### Calculated band gaps for crystals of four elements

We ran SCAN calculations in VASP 6.6.1 for 17 crystals of four elements, and the table gives their band gaps. The crystal structures had been relaxed with PBEsol before these calculations. The column for mean atomic mass is taken from the formula, not from the calculations.

| crystal | structure | band gap (eV) | mean atomic mass (u) |
|---|---|---|---|
| TiAl2Bi3O9 | P4/mmm | 0.000 | 58 |
| SrFePbBi | I4/mmm | 0.000 | 140 |
| SiGeSnPb | P-4m2 | 0.000 | 107 |
| CaGaAgSb2 | P3m1 | 0.000 | 92 |
| HfTiMo2O8 | P2/m | 0.000 | 46 |
| HgPbSeS | Pmm2 | 0.000 | 130 |
| ZrTiMoN3 | I4mm | 0.000 | 46 |
| AlIn3As3P | R3m | 0.548 | 78 |
| BaGeCO | P3m1 | 0.685 | 59 |
| CsZrCuN2 | P-4m2 | 0.760 | 63 |
| ScAlBi2O6 | I4/m | 1.410 | 59 |
| LaTaPb2O6 | C2/m | 2.116 | 83 |
| KLaSn2O6 | P4/mmm | 2.143 | 51 |
| BaNa4S2Cl2 | P4/mmm | 2.758 | 40 |
| YAlGaN3 | Cm | 2.773 | 38 |
| Sr2ZrTiO6 | Amm2 | 3.215 | 41 |
| Mg2TiGeO6 | R3 | 3.710 | 27 |

Crystals with a higher mean atomic mass mostly have a smaller band gap. Compare LaTaPb2O6 with HfTiMo2O8. With 83 u, LaTaPb2O6 has a higher mean atomic mass than HfTiMo2O8 (46 u), and still its band gap of 2.116 eV is larger than that of HfTiMo2O8, which is 0.000 eV.